What you see in the table are the distance to the site's neighbours, maximum gap near the Fermi level and change in volume per atom of 12 point defects in crystals that contain indium, calculated with r2SCAN using VASP 6.6.1.

| crystal | crystal structure | defect | mean distance to neighbours (Å) | max. gap near the Fermi level (eV) | change in volume (%) |
|---|---|---|---|---|---|
| Al5InN6 | P31m | Sn-doped, cell of 36 atoms | 2.13 | 3.1 | 3.08 |
| InAlN2 | Cm | S-doped, cell of 36 atoms | 2.39 | 1.5 | 3.75 |
| Ga2InP3 | P3m1 | Zn-doped, cell of 24 atoms | 2.38 | 1.5 | −0.38 |
| Al3InN4 | Pm | 25% C | 2.05 | 1.2 | 2.84 |
| AlInAsP | Pmm2 | Sn-doped, cell of 32 atoms | 2.65 | 1.2 | 2.13 |
| AlInP2 | P-4m2 | Ge-doped, cell of 32 atoms | 2.44 | 1.0 | 0.47 |
| Y2Sc5InN8 | Cmmm | 25% Zr | 2.23 | 0.9 | −1.56 |
| AlIn3As4 | P-43m | Ge-doped, cell of 32 atoms | 2.57 | 0.6 | 0.18 |
| GaInN2 | P3m1 | S-doped, cell of 36 atoms | 2.44 | 0.5 | 3.64 |
| AlIn2Sb3 | I-4m2 | Ga-doped, cell of 30 atoms | 2.70 | 0.5 | −0.07 |
| GaIn2As3 | Imm2 | Si-doped, cell of 30 atoms | 2.50 | 0.3 | −0.28 |
| In4As3P | R3m | Se-doped, cell of 32 atoms | 2.75 | 0.2 | 1.28 |

If you scan the distance to the site's neighbours column, the top value belongs to Se-doped In4As3P with 2.75 Å and the bottom value to Al3InN4 with 25% C with 2.05 Å. The maximum gap near the Fermi level and the distance to the site's neighbours mostly pull in opposite directions here. Where the maximum gap near the Fermi level is larger, the distance to the site's neighbours is usually smaller. Sn-doped AlInAsP and S-doped GaInN2 go against the trend. Sn-doped AlInAsP has the larger maximum gap near the Fermi level of the two (1.2 eV versus 0.5 eV), but its distance to the site's neighbours of 2.65 Å is larger than the 2.44 Å we get for S-doped GaInN2. Averaged over the 5 crystals that contain nitrogen, the distance to the site's neighbours is 2.25 Å. Over the remaining crystals it is 2.57 Å.